## Films that contain caesium: band gap and electron affinity

Using GPAW 26.7.0 with HSE06@PBE, the band gap and electron affinity of 8 films that contain caesium were calculated, and they are listed in the following table. All structures used here had first been relaxed with PBEsol.

\begin{tabular}{lrrrr}
\hline
crystal & crystal structure & film & band gap (eV) & electron affinity (eV) \\
\hline
CsSrCl3(110) & Cmcm & 12.4 Å & 6.1 & 1.625 \\
Cs2TeCl6(111) & Fm-3m & 6.0 Å & 3.6 & 2.969 \\
Cs2BrClO6(010) & Cm & 6.4 Å & 5.9 & 1.513 \\
Cs2SnF6(11-20) & P-3m1 & 9.4 Å & 7.5 & 2.354 \\
Cs2SnCl6(110) & Fm-3m & 7.3 Å & 4.3 & 3.898 \\
Cs2TeI6(111) & Fm-3m & 13.4 Å & 2.0 & 4.080 \\
CsInTe3(010) & P2\_1/c & 6.6 Å & 2.4 & 2.550 \\
Cs2HfCl6(111) & Fm-3m & 6.0 Å & 5.9 & 1.902 \\
\hline
\end{tabular}

Crystals with a larger electron affinity mostly have a smaller band gap. Cs2SnF6(11-20) goes against this tendency: its electron affinity is larger than that of Cs2BrClO6(010) (2.354 eV against 1.513 eV), yet its band gap is larger (7.5 eV against 5.9 eV). For the 3 crystals that contain tellurium, the mean electron affinity comes to 3.200 eV. The remaining crystals have a mean of 2.258 eV. The electron affinity ranges from 1.513 eV for Cs2BrClO6(010) to 4.080 eV for Cs2TeI6(111).